In this section I turn to 11 crystals of space group P3m1 that contain nitrogen. Their band gaps, as listed below, come from calculations with HSE06 that I carried out in VASP. The geometries come from an earlier relaxation with r2SCAN. Unlike the other columns, the mean atomic mass requires no calculation of the kind described here, since it is fixed by the formula.

| crystal | band gap (eV) | mean atomic mass (u) |
|---|---|---|
| ScAlB2N4 | 3.17 | 18.70 |
| Sc5BN6 | 2.49 | 26.64 |
| Ga5SbAs2N4 | 0.00 | 56.35 |
| AlWCN | 0.00 | 59.21 |
| In5BN6 | 0.78 | 55.75 |
| Al6AsPN4 | 0.00 | 26.98 |
| In8P7N | 0.50 | 71.84 |
| Ga6AsPN4 | 0.00 | 48.36 |
| TiAlCN | 0.74 | 25.22 |
| GaB2PN2 | 1.55 | 25.06 |
| In6AsPN4 | 0.00 | 70.90 |

Looking down the table, I see that the crystals with a larger band gap mostly show a lower mean atomic mass. A counterexample: In8P7N (band gap 0.50 eV, mean atomic mass 71.84 u) and Ga5SbAs2N4 (band gap 0.00 eV, mean atomic mass 56.35 u). The band gap of In8P7N is larger, yet its mean atomic mass is higher. A further exception concerns In5BN6 and Al6AsPN4: In5BN6 has the larger band gap (0.78 eV against 0.00 eV), yet its mean atomic mass of 55.75 u is higher than the 26.98 u of Al6AsPN4. I have separated the 4 crystals that contain boron from the rest. Their mean band gap is 2.00 eV, against 0.18 eV for the others.